**Computed values for point defects in crystals that contain sulfur: density of states near the Fermi level and defect formation energy**

For each of 7 point defects in crystals that contain sulfur, the table gives the density of states near the Fermi level and defect formation energy as calculated with PBE+D3(BJ) in VASP.

| crystal | crystal structure | defect | DOS within 0.4 eV of the Fermi level (states/eV per atom) | defect formation energy (eV) |
|---|---|---|---|---|
| Pt2Se3S | P-3m1 | S interstitial, cell of 37 atoms | 0.239 | 1.47 |
| TaWS4 | P-3m1 | Ta vacancy, cell of 47 atoms | 0.298 | 5.58 |
| TaMoSe2S2 | P3m1 | Se-on-S antisite (next to 3 Mo), cell of 24 atoms | 0.359 | 0.40 |
| VWSeS3 | P3m1 | V vacancy, cell of 23 atoms | 0.366 | 5.41 |
| TaS2 | P6_3/mmc | N interstitial, cell of 25 atoms | 0.424 | 1.40 |
| ReMo3S8 | Imm2 | Mo vacancy (site 1 of 2), cell of 23 atoms | 0.458 | 6.29 |
| Nb2TeS3 | Pmn2_1 | H interstitial, cell of 25 atoms | 0.585 | -0.50 |

There is no evident connection here between density of states near the Fermi level and defect formation energy. The Se-on-S antisite in TaMoSe2S2 and the V vacancy in VWSeS3 have nearly the same density of states near the Fermi level (0.359 states/eV per atom and 0.366 states/eV per atom) but clearly different defect formation energies (0.40 eV and 5.41 eV). The defects considered carry no charge, and their energies assume that atoms are exchanged with the pure elements.